A table of effective electron mass and band gap for crystals that contain phosphorus

The effective electron mass and band gap shown below were not measured but calculated, with LDA in CP2K, for 11 crystals that contain phosphorus. For these calculations we started from crystal structures that had been relaxed with PBEsol. The mean atomic mass is listed only for comparison, since it can be found from the formula without any calculation.

```
crystal           structure  mean atomic mass (u)  electron mass (mₑ)  band gap (eV)
AlPO4                P3_121                    20               0.523            5.5
Al4As3PO16              I-4                    26               0.672            4.4
Zn4Cd2Hg2P4Br3Cl       Fmm2                    80               0.151            1.2
B3PN2                    Cm                    15               0.475            1.2
Al3Ga2As3P2             R3m                    51               0.121            1.1
B6P5N                  P31m                    19               0.337            0.9
Al3GaB2P6              P31m                    30               0.360            0.8
Al2B2Sb2AsP             R3m                    53               0.313            0.7
AlGa2BP4               P3m1                    38               0.241            0.6
Al2Ga4SbAs4P             C2                    65               0.049            0.5
Cd2Si2Sb3P               C2                    85               0.053            0.4
```

There is a clear inverse trend between the mean atomic mass and the effective electron mass. On the whole, the crystals with a higher mean atomic mass show a smaller effective electron mass. We should not expect the rule to hold for every pair. For Al4As3PO16 and B3PN2, the mean atomic mass values are 26 u and 15 u, so Al4As3PO16 has the higher one, but the effective electron mass values are 0.672 mₑ and 0.475 mₑ, and the effective electron mass of Al4As3PO16 is larger.

Averaged over the 3 crystals that contain antimony, the effective electron mass is 0.138 mₑ. For all the other crystals, the average is 0.360 mₑ. Of all the crystals listed, Al4As3PO16 has the largest effective electron mass (0.672 mₑ) and Al2Ga4SbAs4P the smallest (0.049 mₑ). Band gaps calculated with LDA are usually smaller than the measured ones.